Table of effective electron mass and lattice parameter c for crystals of space group Amm2 that contain oxygen

Below you'll find 13 crystals of space group Amm2 that contain oxygen with their effective electron mass and lattice parameter c. These are calculated values. The method was TPSS, run in VASP.

<table>
<tr><th>crystal</th><th>electron mass (mₑ)</th><th>c (Å)</th></tr>
<tr><td>BaCaZr2O6</td><td>0.7</td><td>5.9820</td></tr>
<tr><td>BaCaHf2O6</td><td>0.7</td><td>5.9062</td></tr>
<tr><td>ScTaSn2O6</td><td>0.4</td><td>5.8900</td></tr>
<tr><td>ScTaPb2O6</td><td>0.8</td><td>5.8684</td></tr>
<tr><td>BaCaSn2O6</td><td>0.2</td><td>5.8578</td></tr>
<tr><td>Ba3ZrTi2O9</td><td>0.8</td><td>5.8519</td></tr>
<tr><td>Ba2ScTaO6</td><td>0.5</td><td>5.8327</td></tr>
<tr><td>Ba3HfTi2O9</td><td>1.8</td><td>5.8181</td></tr>
<tr><td>KLaHf2O6</td><td>0.6</td><td>5.8082</td></tr>
<tr><td>ScTaGe2O6</td><td>0.5</td><td>5.7932</td></tr>
<tr><td>Ba3Ti2SnO9</td><td>1.1</td><td>5.7904</td></tr>
<tr><td>BaCaTi2O6</td><td>0.7</td><td>5.6131</td></tr>
<tr><td>KLaTi2O6</td><td>0.6</td><td>5.5459</td></tr>
</table>

- The largest lattice parameter c belongs to BaCaZr2O6, with 5.9820 Å. The smallest belongs to KLaTi2O6, with 5.5459 Å.
- Sorting by effective electron mass doesn't bring the lattice parameter c into any clear order.
- Only one element changes along BaCaTi2O6 5.6131 Å, BaCaZr2O6 5.9820 Å, BaCaHf2O6 5.9062 Å, going down a group. The lattice parameter c doesn't rise or fall all the way.